### The change in volume per atom, distance to the site's neighbours and maximum gap near the Fermi level of point defects in crystals that contain oxygen

We report the calculated change in volume per atom, distance to the site's neighbours and maximum gap near the Fermi level of 8 point defects in crystals that contain oxygen. All values come from PBEsol runs in VASP 6.6.1.

```
crystal     crystal structure                      defect  change in volume (%)  mean distance to neighbours (Å)  max. gap near the Fermi level (eV)
BaAl2Sb2O7                R32  Ga-doped, cell of 48 atoms                 0.579                            1.837                               3.237
KBrO4                  I4_1/a  Na-doped, cell of 24 atoms                -3.502                            2.745                               3.012
BaTa2O6                  Pbam                    8.33% Cl                 8.143                            2.556                               2.425
Ga3InO6                    R3                    8.33% Zn                 0.204                            2.070                               1.928
CaLi2GeSO3                 Cm  Sb-doped, cell of 32 atoms                 3.475                            1.973                               1.797
SnSiO4                 C222_1                     6.25% P                 5.255                            2.244                               1.035
Rb2Sn2O3                 R-3m                    12.5% Bi                -0.743                            2.132                               0.653
MgZn2CdO4                 R3m  In-doped, cell of 32 atoms                 0.329                            2.091                               0.290
```

At the extremes of maximum gap near the Fermi level lie Ga-doped BaAl2Sb2O7, with 3.237 eV, and In-doped MgZn2CdO4, with 0.290 eV. The maximum gap near the Fermi level varies without a discernible dependence on the distance to the site's neighbours. With similar distances to the site's neighbours of 2.070 Å and 2.091 Å, Ga3InO6 with 8.33% Zn and In-doped MgZn2CdO4 still differ markedly in maximum gap near the Fermi level: 1.928 eV against 0.290 eV.